Calculations were carried out with GPAW at the PBE level for 12 crystals of space group I4/mmm. The density and mean nearest-neighbour distance obtained are listed below.

```
crystal	density (g/cm³)	mean nearest-neighbour distance (Å)
TlNi2Se2	7.752	2.583
Ga4Ni	6.403	2.461
HfMn4Al8	5.535	2.555
ZrH2	5.637	2.080
Hf2WC3	13.543	2.229
LaRu2As2	8.464	2.619
Na4AsBr	2.337	3.070
Na4Li2CdCl8	2.431	2.721
CsAuI3	5.263	3.004
KNi2Se2	5.092	2.588
Zr2TaC3	8.970	2.268
CaRh2P2	6.366	2.488
```

The mean nearest-neighbour distance ranges from 2.080 Å for ZrH2 to 3.070 Å for Na4AsBr. The density and the mean nearest-neighbour distance are found to change in opposite directions in most cases. LaRu2As2 goes against this: its density is higher than that of ZrH2 (8.464 g/cm³ against 5.637 g/cm³), yet its mean nearest-neighbour distance is larger (2.619 Å against 2.080 Å).